**Fermi velocity and density of states near the Fermi level of crystals that contain niobium**

Calculations with RPBE in GPAW give the Fermi velocity and density of states near the Fermi level of the 11 crystals that contain niobium shown in the table. Structural relaxation was carried out separately, with PBEsol, prior to these calculations.

```json
[
  {"crystal": "NbVCN (P3m1)", "mean Fermi velocity (×10⁵ m/s)": 2.8, "DOS within 0.2 eV of the Fermi level (states/eV per atom)": 0.651},
  {"crystal": "NbC (rock salt)", "mean Fermi velocity (×10⁵ m/s)": 8.2, "DOS within 0.2 eV of the Fermi level (states/eV per atom)": 0.360},
  {"crystal": "NbC (WC type)", "mean Fermi velocity (×10⁵ m/s)": 3.7, "DOS within 0.2 eV of the Fermi level (states/eV per atom)": 0.806},
  {"crystal": "NbMoAs2 (P-3m1)", "mean Fermi velocity (×10⁵ m/s)": 4.2, "DOS within 0.2 eV of the Fermi level (states/eV per atom)": 0.450},
  {"crystal": "NbMo (P2_1/m)", "mean Fermi velocity (×10⁵ m/s)": 6.5, "DOS within 0.2 eV of the Fermi level (states/eV per atom)": 0.627},
  {"crystal": "NbAs (WC type)", "mean Fermi velocity (×10⁵ m/s)": 3.3, "DOS within 0.2 eV of the Fermi level (states/eV per atom)": 0.195},
  {"crystal": "NbB2 (P6/mmm)", "mean Fermi velocity (×10⁵ m/s)": 8.3, "DOS within 0.2 eV of the Fermi level (states/eV per atom)": 0.335},
  {"crystal": "TiNbSi2 (Pmm2)", "mean Fermi velocity (×10⁵ m/s)": 4.5, "DOS within 0.2 eV of the Fermi level (states/eV per atom)": 0.581},
  {"crystal": "NbP (WC type)", "mean Fermi velocity (×10⁵ m/s)": 3.1, "DOS within 0.2 eV of the Fermi level (states/eV per atom)": 0.252},
  {"crystal": "ZrNb3 (P2/m)", "mean Fermi velocity (×10⁵ m/s)": 3.5, "DOS within 0.2 eV of the Fermi level (states/eV per atom)": 1.520},
  {"crystal": "TaNbN (P3m1)", "mean Fermi velocity (×10⁵ m/s)": 6.4, "DOS within 0.2 eV of the Fermi level (states/eV per atom)": 0.377}
]
```

Within this set, the Fermi velocity does not follow the density of states near the Fermi level in any clear way. Reading down the Fermi velocity column, the highest value is that of NbB2, 8.3 ×10⁵ m/s, and the lowest value is that of NbVCN, 2.8 ×10⁵ m/s.